# Ionisation energy, electron affinity and band gap in a set of single layers

Below are the ionisation energy, electron affinity and band gap of 7 single layers. All values were calculated with PBE0@PBE in GPAW. Before these calculations, the structures were relaxed with a different method, PBE.

```
crystal      ionisation energy (eV)  electron affinity (eV)  band gap (eV)
As2Te3                          5.4                    3.86           1.53
Sb2Te3                          5.5                    3.73           1.79
Bi2Te3                          6.1                    4.09           2.01
ZrHfPt2Se8                      6.3                    4.10           2.17
Ga2In4Se3S3                     6.9                    3.98           2.92
BiI3                            7.5                    3.53           3.96
CaBr2                           8.9                    1.61           7.28
```

Sorting the crystals by band gap gives exactly the same order as sorting them by ionisation energy, without exception.